**Electron affinity, band gap and ionisation energy of films that contain sulfur**

The electron affinity, band gap and ionisation energy tabulated here were calculated for 13 films that contain sulfur. The calculations used PBE0@PBE and were run in GPAW. The crystal structures were relaxed beforehand with PBEsol, a different method from the one used for the values here.

\begin{tabular}{lrrrrr}
\hline
crystal & crystal structure & film & electron affinity (eV) & band gap (eV) & ionisation energy (eV) \\
\hline
Si5S2O8(001) & – & 9 Å, S at the surface & 3.3 & 4.961 & 8.3 \\
Zn2SeS(010) & Cm & 7.8 Å & 2.9 & 4.189 & 7.1 \\
SiS2(110) & I-42d & 7.6 Å & 3.7 & 4.153 & 7.9 \\
MgZn4S5(100) & I-4 & 4.3 Å & 3.6 & 3.994 & 7.5 \\
Li3PS4(100) & I-42m & 8.3 Å & 2.9 & 3.962 & 6.9 \\
ZnCd2SeS2(100) & I-4m2 & 4.1 Å & 3.0 & 3.643 & 6.6 \\
Zn3TeSeS(11-20) & P3m1 & 8.1 Å & 2.9 & 3.517 & 6.5 \\
Zr3S2O4(001) & – & 8 Å, S at the surface & 4.3 & 3.401 & 7.7 \\
In2S3(0001) & R-3c & 8.8 Å & 4.4 & 3.400 & 7.8 \\
CdS(110) & zinc blende & 10.4 Å & 3.8 & 3.223 & 7.0 \\
Ge3TeSeS(11-20) & P3m1 & 4.0 Å & 3.3 & 2.285 & 5.6 \\
SnS(010) & Pnma & 10.0 Å & 3.8 & 1.811 & 5.6 \\
Ge2TeS(010) & Cm & 8.0 Å & 3.5 & 1.794 & 5.3 \\
\hline
\end{tabular}

The largest band gap in the table belongs to Si5S2O8(001) (4.961 eV). The smallest band gap belongs to Ge2TeS(010) (1.794 eV). Crystals with a higher ionisation energy tend, on the whole, to have a larger band gap as well. An exception is In2S3(0001) compared with Li3PS4(100): although the ionisation energy of In2S3(0001) is higher (7.8 eV against 6.9 eV), its band gap is smaller (3.400 eV against 3.962 eV). Another exception is found in CdS(110) and Zn3TeSeS(11-20). Although CdS(110) has the higher ionisation energy, at 7.0 eV compared with 6.5 eV, its band gap is smaller, being 3.223 eV against 3.517 eV for Zn3TeSeS(11-20). A mean band gap of 2.532 eV is found for the 3 crystals that contain tellurium, and one of 3.674 eV for those that do not.